## Crystals that contain indium and their calculated formation energy and mean nearest-neighbour distance

Using SIESTA 5.4.2 with PW91, the formation energy and mean nearest-neighbour distance were calculated for 16 crystals that contain indium, and the results are collected below.

| crystal | formation energy (eV/atom) | mean nearest-neighbour distance (Å) |
|---|---|---|
| InCu2Ag3 (P-6m2) | 0.1519 | 2.7597 |
| AlGaInSb3 (P3m1) | -0.1581 | 2.7325 |
| AlIn2Sb2P (P3m1) | -0.1679 | 2.6625 |
| Al3In2Sb4P (R3m) | -0.1875 | 2.6530 |
| Ga3In2As5 (R3m) | -0.2961 | 2.5480 |
| GaInSbP (R3m) | -0.2141 | 2.5278 |
| In7As2P3N2 (Imm2) | -0.0792 | 2.4691 |
| GaInAg2S4 (Ama2) | -0.4317 | 2.4111 |
| YInN2 (R-3m) | -0.9531 | 2.4072 |
| YIn3N4 (Cmmm) | -0.4418 | 2.3669 |
| Sc3In2N5 (I4/mmm) | -1.2465 | 2.2515 |
| Sc2InN3 (I4/mmm) | -1.4291 | 2.2331 |
| ScInO3 (P6_3/mmc) | -2.5943 | 2.1048 |
| ScInO3 (C2/m) | -2.5402 | 2.0719 |
| InCuO (Cmme) | -0.4933 | 2.0274 |
| AlInO3 (Cm) | -2.1714 | 1.9229 |

A higher formation energy is, for the most part, accompanied by a larger mean nearest-neighbour distance. The tendency does not hold for In7As2P3N2 compared with Al3In2Sb4P. Although the formation energy of In7As2P3N2 is higher, -0.0792 eV/atom as opposed to -0.1875 eV/atom, its mean nearest-neighbour distance of 2.4691 Å is smaller than the 2.6530 Å of Al3In2Sb4P. For the 4 crystals that contain scandium, the formation energy averages -1.9525 eV/atom. The remaining crystals average -0.4535 eV/atom. In terms of formation energy, InCu2Ag3 (0.1519 eV/atom) and ScInO3 (P6_3/mmc) (-2.5943 eV/atom) mark the two ends of the range.